The density of states near the Fermi level, degree of spin polarisation near the Fermi level and maximum atomic spin moment of crystals that contain palladium, as calculated

The table lists density of states near the Fermi level, degree of spin polarisation near the Fermi level and maximum atomic spin moment for 12 crystals that contain palladium. I calculated every value with WC, running SIESTA. These calculations start from structures that had already been relaxed with PBEsol.

| crystal | structure | DOS within 0.2 eV of the Fermi level (states/eV per atom) | degree of spin polarisation (%) | max. spin moment of an atom (μB) |
|---|---|---|---|---|
| Co2Pd | P4/mmm | 1.8 | 84.57 | 1.97 |
| Ni3Pd | R-3m | 1.6 | 77.23 | 0.71 |
| Ni3Pd4 | R-3m | 1.6 | 70.81 | 0.89 |
| CoPd6Pt | R-3m | 1.4 | 30.42 | 2.16 |
| Co2AgPd | P2/m | 1.2 | 74.33 | 1.81 |
| Co4NiPd3 | Amm2 | 1.0 | 71.96 | 1.82 |
| Co3Pd | P-6m2 | 1.0 | 67.99 | 1.72 |
| CoCuPd | P-3m1 | 0.9 | 62.85 | 1.74 |
| Co3Pd2PtSi3 | Amm2 | 0.9 | 41.04 | 0.54 |
| Co3Pd2RuSi3 | Amm2 | 0.9 | 31.95 | 0.85 |
| Fe2PdPt | Pmmm | 0.6 | 49.56 | 2.92 |
| MnPd2Sb | Heusler | 0.4 | 11.60 | 3.97 |

Where the density of states near the Fermi level is higher, the degree of spin polarisation near the Fermi level tends to be higher too. Against this, CoPd6Pt has a higher density of states near the Fermi level than CoCuPd (1.4 states/eV per atom against 0.9 states/eV per atom), while its degree of spin polarisation near the Fermi level is lower: 30.42 % against 62.85 %. Averaged over the 3 crystals that contain nickel, the degree of spin polarisation near the Fermi level comes to 73.33 %. For the rest it is 50.48 %. Of all the crystals here, Co2Pd has the highest degree of spin polarisation near the Fermi level (84.57 %) and MnPd2Sb the lowest (11.60 %).